Below are the outward shift of the neighbours, maximum shift of a host atom and maximum gap near the Fermi level of 7 point defects in crystals that contain selenium. They come from r2SCAN+rVV10 calculations in the unnamed plane-wave code.

| crystal | crystal structure | defect | mean outward shift of neighbours (Å) | max. shift of a host atom (Å) | max. gap near the Fermi level (eV) |
|---|---|---|---|---|---|
| InCuSiSe4 | I-4 | Si vacancy, cell of 34 atoms | -0.50 | 0.803 | 1.1 |
| GeSe | Pnma | Se vacancy, cell of 31 atoms | -0.45 | 0.504 | 0.8 |
| Pb2SeS | P2/m | Pb vacancy (site 2 of 4), cell of 23 atoms | 0.10 | 0.161 | 0.7 |
| GeSnTeSe | Pm | Ge-on-Sn antisite (next to 2 Se and 1 Te), cell of 32 atoms | -0.09 | 0.114 | 0.6 |
| Hf2SnSe3S3 | P3m1 | Se-on-S antisite (site 1 of 3), cell of 63 atoms | 0.03 | 0.032 | 0.5 |
| W2Mo2Se3S5 | P3m1 | Mo-on-W antisite (next to 3 S and 3 Se), cell of 48 atoms | 0.00 | 0.008 | 0.4 |
| LiAsSe2 | C2/m | Se vacancy (6-fold site), cell of 31 atoms | -0.07 | 0.423 | 0.3 |

The Si vacancy in InCuSiSe4 has the largest maximum shift of a host atom, 0.803 Å. The Mo-on-W antisite in W2Mo2Se3S5 has the smallest maximum shift of a host atom, 0.008 Å. The outward shift of the neighbours largely runs against the maximum shift of a host atom. Crystals with a larger maximum shift of a host atom mostly show a smaller outward shift of the neighbours. Compare the Pb vacancy in Pb2SeS with the Mo-on-W antisite in W2Mo2Se3S5. The maximum shift of a host atom of the Pb vacancy in Pb2SeS is larger, at 0.161 Å against 0.008 Å. But its outward shift of the neighbours is larger, at 0.10 Å against 0.00 Å. For the 3 crystals that contain sulfur, the maximum shift of a host atom averages 0.067 Å. The remaining crystals average 0.461 Å.